## Fermi velocity and density of states near the Fermi level across crystals of three elements

This entry covers 13 crystals of three elements. Their Fermi velocity and density of states near the Fermi level come from PBE calculations run in Quantum ESPRESSO 7.5. The structures used here come from an earlier relaxation with PBEsol. Keep in mind that the mean atomic mass comes straight from the formula, not from the calculations.

| crystal | structure | mean Fermi velocity (×10⁵ m/s) | mean atomic mass (u) | DOS within 0.2 eV of the Fermi level (states/eV per atom) |
|---|---|---|---|---|
| TaWMo2 | Cmm2 | 7.1 | 139.2 | 0.4 |
| TiTaC2 | P-6m2 | 6.0 | 63.2 | 0.3 |
| MgHgS2 | P4/mmm | 5.8 | 72.3 | 0.2 |
| Zn2PI | R-3m | 5.6 | 72.2 | 0.2 |
| TaWN2 | Pmm2 | 5.1 | 98.2 | 0.4 |
| WMoC2 | Pmm2 | 5.0 | 76.0 | 0.2 |
| Sc2ZnPt | Heusler | 4.5 | 87.6 | 0.6 |
| CoNiPt | Imm2 | 3.4 | 104.2 | 0.9 |
| CoNiSe2 | P-3m1 | 3.3 | 68.9 | 0.8 |
| FeCoPt2 | Pmmm | 3.2 | 126.2 | 1.0 |
| FeCoNi | P3m1 | 2.5 | 57.8 | 1.2 |
| LiZr2Hf | Pmm2 | 2.5 | 92.0 | 1.2 |
| Ti2CoCu | Pm | 2.3 | 54.6 | 0.9 |

A higher Fermi velocity tends to come with a lower density of states near the Fermi level in this table. It does not hold for TaWMo2 and WMoC2. Here the crystal with the higher Fermi velocity, TaWMo2 (7.1 ×10⁵ m/s against 5.0 ×10⁵ m/s), is also the one whose density of states near the Fermi level is higher (0.4 states/eV per atom against 0.2 states/eV per atom). Looking at the Fermi velocity, Ti2CoCu is at the low end of the table with 2.3 ×10⁵ m/s and TaWMo2 at the high end with 7.1 ×10⁵ m/s.